Data set on films with (100) faces, with work function and surface energy

The table lists work function and surface energy for 12 films with (100) faces, all calculated with LDA in CP2K 2026.2.

```
crystal,crystal structure,film,work function (eV),surface energy (J/m²)
ZrGe(100),NiAs type,9.4 Å,4.4,1.7
Bi2SO2(100),I4/mmm,5.7 Å,4.5,1.0
CoNi2Si6(100),Immm,7.6 Å,5.1,1.8
TiSi(100),Cmmm,14.5 Å,4.0,1.9
TlNi2S2(100),I4/mmm,7.4 Å,4.7,0.7
Sn2TeSe(100),C2/m,21.3 Å,4.2,0.4
Al2Ni(100),C2/m,19.2 Å,4.5,1.3
CoNiSi4(100),P4/nmm,3.8 Å,4.8,1.9
Ag3Sn(100),Pmmn,9.6 Å,4.9,0.9
LaNi2P2(100),I4/mmm,4.0 Å,3.7,1.6
La3Pb7(100),Cmmm,9.5 Å,3.8,0.8
ZrTiN(100),Pmn2_1,4.8 Å,3.6,2.7
```

The surface energy ranged from 0.4 J/m² for Sn2TeSe(100) to 2.7 J/m² for ZrTiN(100). No clear relation between surface energy and work function was found in this table.